Here we collect calculated volume per atom, density and band gap for 7 crystals that contain oxygen. The calculations used r2SCAN and were run in the unnamed code. No calculation was needed for the mean atomic mass, since it follows from the formula.

<table>
<tr><th>crystal</th><th>structure</th><th>volume per atom (Å³)</th><th>mean atomic mass (u)</th><th>density (g/cm³)</th><th>band gap (eV)</th></tr>
<tr><td>ZnHgO2</td><td>P3m1</td><td>14.3</td><td>74</td><td>8.68</td><td>0.0</td></tr>
<tr><td>TiNbPb2O6</td><td>Pmm2</td><td>12.9</td><td>65</td><td>8.40</td><td>0.0</td></tr>
<tr><td>NaBiO3</td><td>R-3c</td><td>13.2</td><td>56</td><td>7.05</td><td>0.7</td></tr>
<tr><td>ZrTiSn2O6</td><td>Pmm2</td><td>13.8</td><td>47</td><td>5.68</td><td>1.8</td></tr>
<tr><td>KNaTaAsO6</td><td>F-43m</td><td>11.1</td><td>41</td><td>6.21</td><td>3.0</td></tr>
<tr><td>MoTeO6</td><td>I4/m</td><td>13.0</td><td>40</td><td>5.11</td><td>1.4</td></tr>
<tr><td>KClO3</td><td>P2_1/m</td><td>17.0</td><td>25</td><td>2.39</td><td>5.9</td></tr>
</table>

Of all the crystals listed, ZnHgO2 has the highest density, at 8.68 g/cm³. The lowest value belongs to KClO3, at 2.39 g/cm³. The mean atomic mass and the density tend to go together in this table: a higher mean atomic mass usually comes with a higher density.

The trend does not hold for ZrTiSn2O6 and KNaTaAsO6. The mean atomic mass is 47 u for ZrTiSn2O6 and 41 u for KNaTaAsO6, while the density is 5.68 g/cm³ and 6.21 g/cm³ respectively, so the density of ZrTiSn2O6 is lower. Even though its atoms are heavier, ZrTiSn2O6 ends up less dense than KNaTaAsO6. The reason is that each atom in ZrTiSn2O6 takes up more room, 13.8 Å³ compared with 11.1 Å³.